For 8 crystals that contain manganese, the maximum atomic spin moment and band gap were determined by calculation. The method was PBE+U and the code was VASP 6.6.1. The calculations employ structures relaxed in advance with PBEsol.

\begin{tabular}{lrr}
\hline
crystal & max. spin moment of an atom (μB) & band gap (eV) \\
\hline
Mn2SeO (R-3m) & 4.538 & 0.0 \\
Ca2TiMn2O8 (C2/m) & 3.086 & 1.7 \\
MnS (R-3m) & 4.493 & 2.2 \\
MnO (R-3m) & 4.547 & 2.0 \\
MnZnCdS3 (Imm2) & 4.470 & 2.2 \\
CsMnF3 (cubic perovskite) & 4.695 & 5.2 \\
MnNiF4 (Cmmm) & 4.686 & 3.3 \\
RbMnF3 (cubic perovskite) & 4.689 & 4.6 \\
\hline
\end{tabular}

The maximum atomic spin moment is largest for CsMnF3, at 4.695 μB, and smallest for Ca2TiMn2O8, at 3.086 μB. In broad terms, the maximum atomic spin moment tends to be larger where the band gap is larger. One exception is MnZnCdS3 relative to Mn2SeO. The band gap is 2.2 eV for MnZnCdS3 and 0.0 eV for Mn2SeO, but the maximum atomic spin moment of MnZnCdS3, 4.470 μB, is smaller than the 4.538 μB of Mn2SeO. Averaged over the 3 crystals that contain oxygen, the maximum atomic spin moment is 4.057 μB. For the other crystals the mean is 4.607 μB.